This entry holds the volume per atom, density and band gap of 11 crystals that contain oxygen, as calculated with LDA in Quantum ESPRESSO.

```
crystal,volume per atom (Å³),density (g/cm³),band gap (eV)
Ba2ZrPbO6 (I4/m),14.66,7.58,2.43
Sn2CO2 (I-4m2),13.81,6.77,0.26
CsNbO3 (cubic perovskite),13.45,6.76,1.30
CaSnO3 (R3m),12.89,5.33,1.73
BaGaO2F (P4/mmm),12.42,6.90,1.16
CoHgPd2O4 (C2/m),12.29,9.06,0.00
RbCr2O6 (Fd-3m),12.27,4.29,0.00
ScZnGaO4 (R3m),10.90,5.31,2.52
ZrO2 (fluorite),10.60,6.44,3.35
Mg4CdO5 (Immm),9.86,4.88,2.41
VO2 (rutile),9.26,4.96,0.00
```

Crystals with a larger volume per atom tend to have a higher density as well, though not in every case. Sn2CO2 and CoHgPd2O4 go against this tendency. Sn2CO2 has the larger volume per atom (13.81 Å³ against 12.29 Å³), yet its density is lower (6.77 g/cm³ against 9.06 g/cm³). The density follows from two numbers, the mean atomic mass and the volume per atom. Dividing the first, in u, by the second, in Å³, and multiplying by 1.6605 gives g/cm³.

With LDA, calculated volumes tend to be slightly smaller than measured ones. The densities are therefore slightly too high.